Comparing lattice parameter c and transverse speed of sound across crystals of space group I-42m

For 12 crystals of space group I-42m, we worked out the lattice parameter c and transverse speed of sound. The method was GFN1-xTB, and the program was tblite 0.8.0. The table shows the values. We cannot tell from these calculations whether every crystal here can be made. Some are only on paper.

```
crystal      c (Å)  transverse speed of sound (km/s)
Al4As3P    11.1189                              2.96
Cu2HgBr4   11.8381                              1.17
Cu2HgI4    12.5421                              1.39
Si7Sn      11.3356                              3.76
Al4AsP3    11.1024                              3.67
In4SbP3    12.1439                              1.92
Al4SbAsP2  11.1899                              2.94
Ga4SbAs2P  11.6468                              2.45
Ga4SbAsP2  11.5439                              2.62
B4AsP3      9.2183                              6.09
InB3P4      9.8657                              4.11
In4AsP3    11.9830                              2.17
```

There is a trend in the table. Crystals with a higher transverse speed of sound tend to have a smaller lattice parameter c. Si7Sn does not fit the trend when compared with Al4As3P. It has the higher transverse speed of sound of the two (3.76 km/s and 2.96 km/s). However, its lattice parameter c is larger (11.3356 Å and 11.1189 Å).